# Table of mean nearest-neighbour distance and surface energy: films with (001) faces that contain oxygen

Listed below are mean nearest-neighbour distance and surface energy of 9 films with (001) faces that contain oxygen. All values were calculated with SevenNet-0 using SevenNet.

\begin{tabular}{lrrrr}
\hline
crystal & crystal structure & film & mean nearest-neighbour distance (Å) & surface energy (J/m²) \\
\hline
HfTiO4(001) & P2\_1 & 10.1 Å & 1.9686 & 2.227 \\
SiO2(001) & P4\_12\_12 & 8.9 Å & 1.5959 & 1.903 \\
SiGeO4(001) & P2\_1 & 14.3 Å & 1.6527 & 1.437 \\
VO2(001) & rutile & 4.3 Å & 1.8070 & 1.423 \\
Ge2SnO6(001) & C2/c & 5.3 Å & 1.7955 & 1.087 \\
MgSnO3(001) & C2/m & 12.0 Å & 1.9803 & 0.820 \\
NaLuO2(001) & I4\_1/amd & 7.5 Å & 2.1992 & 0.805 \\
CdO(001) & rock salt & 7.1 Å & 2.3841 & 0.529 \\
Na4IrO4(001) & I4/m & 4.8 Å & 2.0830 & 0.388 \\
\hline
\end{tabular}

Crystals with a higher surface energy mostly have a smaller mean nearest-neighbour distance. The tendency fails for HfTiO4(001) and SiGeO4(001): surface energy 2.227 J/m² against 1.437 J/m², mean nearest-neighbour distance 1.9686 Å against 1.6527 Å. The crystal with the higher surface energy, HfTiO4(001), has the larger mean nearest-neighbour distance. At the ends of the surface energy range stand Na4IrO4(001), with 0.388 J/m², and HfTiO4(001), with 2.227 J/m².